### Computed net spin moment per atom and density of states near the Fermi level of selected crystals that contain aluminium

For 7 crystals that contain aluminium, the net spin moment per atom and density of states near the Fermi level were calculated with VASP at the r2SCAN level. The results are given in the table. The calculations were based on structures relaxed in advance with LDA.

| crystal | net moment per atom (μB) | DOS within 0.2 eV of the Fermi level (states/eV per atom) |
|---|---|---|
| NbAlCo6 (P4/mmm) | 0.712 | 0.79 |
| La2AlFeO6 (Fm-3m) | 0.281 | 0.69 |
| TaAlCo6 (P4/mmm) | 0.718 | 0.81 |
| AlCo6W (P4/mmm) | 0.602 | 0.74 |
| LaScTiAlO6 (R3) | 0.100 | 0.52 |
| TaMnAlPt (F-43m) | 0.224 | 0.58 |
| TaMnAlRu (F-43m) | 0.249 | 0.73 |

- Of all entries, TaAlCo6 has the highest density of states near the Fermi level and LaScTiAlO6 the lowest, with 0.81 states/eV per atom and 0.52 states/eV per atom respectively.
- Crystals with a larger net spin moment per atom tend to have a higher density of states near the Fermi level as well.
- Not every pair fits. For La2AlFeO6 the net spin moment per atom is 0.281 μB and the density of states near the Fermi level is 0.69 states/eV per atom. For TaMnAlRu they are 0.249 μB and 0.73 states/eV per atom. The density of states near the Fermi level of La2AlFeO6 is lower, although its net spin moment per atom is larger.
- Averaged over the 3 crystals that contain cobalt, the density of states near the Fermi level is 0.78 states/eV per atom. For the remaining crystals, the average is 0.63 states/eV per atom.